Calculated density and volume per atom for 7 crystals of two elements follow. Method: PBE+D3M(BJ), program: GPAW. Atomic masses were taken from the formulas. They are not calculation output.

```
crystal             density (g/cm³)  volume per atom (Å³)  mean atomic mass (u)
SiO2 (R32)                      2.1                  16.2                  20.0
NaCl (CsCl type)                2.7                  18.1                  29.2
MgSe (zinc blende)              3.5                  24.8                  51.6
TiSi2 (P6/mmm)                  4.6                  12.6                  34.7
TiSe (CsCl type)                7.3                  14.3                  63.4
WS2 (P6_3/mmc)                  8.5                  16.1                  82.7
PdTe (NiAs type)                9.9                  19.6                 117.0
```

Crystals with a higher mean atomic mass mostly have a higher density as well. MgSe and TiSi2 break the pattern. Mean atomic mass: 51.6 u for MgSe, 34.7 u for TiSi2. Density: 3.5 g/cm³ for MgSe, 4.6 g/cm³ for TiSi2, so the density of MgSe is lower. MgSe is less dense than TiSi2 although its atoms are heavier. The reason is space: its volume per atom is 24.8 Å³, against 12.6 Å³ for TiSi2. Density is mean atomic mass over volume per atom, so the extra room decides it.